Surface energy and mean nearest-neighbour distance across films that contain molybdenum

Here are 12 films that contain molybdenum, each with its surface energy and mean nearest-neighbour distance. The numbers come from calculations with PBE, run in Quantum ESPRESSO.

| crystal | crystal structure | film | surface energy (J/m²) | mean nearest-neighbour distance (Å) |
|---|---|---|---|---|
| MoSi3C4(11-20) | P3m1 | 6.2 Å | 2.2 | 1.837 |
| Mo2C(010) | Pbcn | 9.1 Å | 3.0 | 2.079 |
| MoC(11-20) | WC type | 7.3 Å | 3.3 | 2.115 |
| Mo3B2(100) | P4/mbm | 12.0 Å | 3.1 | 2.137 |
| TiMoSi2(100) | Pmn2_1 | 4.0 Å | 1.9 | 2.513 |
| MoSi2(001) | I4/mmm | 7.9 Å | 2.3 | 2.537 |
| MoGe(10-10) | P6/mmm | 6.2 Å | 1.8 | 2.585 |
| TiMo(100) | Cmmm | 7.9 Å | 2.4 | 2.601 |
| TiMo5(100) | P2/m | 11.0 Å | 3.2 | 2.613 |
| W2Mo(100) | C2/m | 9.5 Å | 3.6 | 2.670 |
| W3Mo2(010) | Fmmm | 6.7 Å | 3.2 | 2.685 |
| PtMo(100) | Pmma | 6.7 Å | 2.3 | 2.705 |

The mean nearest-neighbour distance spans a range from 1.837 Å for MoSi3C4(11-20) to 2.705 Å for PtMo(100). The surface energy and the mean nearest-neighbour distance do not follow each other in any obvious way.